**Values of density and bulk modulus for crystals that contain oxygen**

Calculated density and bulk modulus are given here for 6 crystals that contain oxygen. The method is PBEsol, and the program is SIESTA.

| crystal | structure | density (g/cm³) | bulk modulus (GPa) |
|---|---|---|---|
| Si2GeO6 | C2 | 3.358 | 46.2 |
| InAgO | C2/c | 6.835 | 56.5 |
| La3SnO | Pm-3m | 7.255 | 79.8 |
| SnO2 | fluorite | 7.400 | 196.4 |
| TaPbO3 | cubic perovskite | 10.953 | 207.3 |
| WO | Pm-3m | 14.400 | 335.4 |

At 14.400 g/cm³, WO has the highest density in the table. At the other end stands Si2GeO6, with 3.358 g/cm³. Every crystal keeps its place when the table is sorted by the bulk modulus instead of the density. For La3SnO the density is 7.255 g/cm³, close to the 7.400 g/cm³ of SnO2. The bulk modulus of La3SnO, 79.8 GPa, differs clearly from the 196.4 GPa of SnO2.